The values in the table are computed ones: the volume per atom, transverse speed of sound and elastic constant C12 of 17 crystals that contain magnesium, from PET-MAD-S 1.6 runs in UPET 0.3.1.

```
crystal            volume per atom (Å³)  transverse speed of sound (km/s)  C12 (GPa)
MgSiN2 (P3m1)                      10.8                              5.62       99.2
Mg4HfN4 (P-43m)                    12.9                              4.20       75.6
MgGeO3 (R-3c)                      10.9                              3.87       96.9
Mg3GaN (Pm-3m)                     15.5                              3.82       52.0
MgReN2 (P6_3/mmc)                   9.5                              3.78      248.5
MgSnN2 (P3m1)                      14.1                              3.57       91.8
Na2MgF4 (I4/mmm)                   12.4                              3.53       22.7
Ca2MgF6 (P-3m1)                    12.3                              3.30       74.2
MgAl2Se4 (spinel)                  22.2                              2.74       59.4
MgAgP (P4/nmm)                     17.6                              2.62       46.2
Mg3Sn (P6_3/mmc)                   22.3                              2.17       37.4
MgCu4S5 (I-4)                      18.2                              2.05       70.6
MgPb2Se3 (P-3m1)                   26.4                              1.93       34.8
MgHgS2 (P-4m2)                     24.3                              1.83       36.8
K6MgTe4 (P6_3mc)                   40.2                              1.54       12.8
MgCu2PbTe4 (I-4)                   31.0                              1.46       37.1
Mg3Hg2Te5 (I-4m2)                  34.4                              1.45       21.1
```

If you compare two crystals from the table, the one with the higher transverse speed of sound usually has the smaller volume per atom. The tendency does not hold for Mg3GaN and Ca2MgF6. The transverse speed of sound of Mg3GaN is higher, 3.82 km/s compared with 3.30 km/s, but its volume per atom, 15.5 Å³, is larger than that of Ca2MgF6, 12.3 Å³. The transverse speed of sound spans the range from 1.45 km/s for Mg3Hg2Te5 to 5.62 km/s for MgSiN2.